# Crystals that contain cobalt: density, volume per atom, net spin moment per atom and formation energy

The density, volume per atom, net spin moment per atom and formation energy given here for 14 crystals that contain cobalt came from PBEsol calculations run in VASP 6.6.1.

| crystal | structure | density (g/cm³) | volume per atom (Å³) | net moment per atom (μB) | formation energy (eV/atom) |
|---|---|---|---|---|---|
| Li2CoNiO4 | I-4m2 | 5.1 | 8.0 | 0.128 | -1.41 |
| Fe5Co3Pd2 | P4/mmm | 9.3 | 11.9 | 1.990 | -0.01 |
| CoCuAu4Sn2 | I4mm | 14.1 | 16.9 | 0.165 | 0.06 |
| CoW | R-3m | 15.3 | 13.1 | 0.214 | 0.29 |
| LaCoAuGe2 | I-4m2 | 9.7 | 18.5 | 0.274 | -0.55 |
| Co5Ru | C2/m | 10.0 | 10.9 | 1.289 | 0.12 |
| VCo2Sn | Heusler | 9.1 | 13.1 | 0.735 | -0.12 |
| Co6Pd2SiGe3 | P3m1 | 9.4 | 12.0 | 0.140 | -0.26 |
| MgCo3O4 | Amm2 | 4.7 | 11.8 | 1.107 | -1.11 |
| Al6CoAg4Pt | P4/mmm | 7.9 | 14.9 | 0.041 | -0.29 |
| AlGaFe2Co4 | P4/nmm | 8.3 | 11.1 | 1.240 | -0.30 |
| K2NaCoF6 | F-43m | 2.8 | 16.3 | 0.400 | -2.31 |
| Co3Ni2IrRu2 | Pmmm | 12.3 | 11.6 | 0.692 | 0.12 |
| LaScCoO4 | I4mm | 6.4 | 11.4 | 0.143 | -2.57 |

Of all entries, LaCoAuGe2 had the largest volume per atom, at 18.5 Å³, and Li2CoNiO4 the smallest, at 8.0 Å³. No clear connection between the net spin moment per atom and the volume per atom appeared in these data.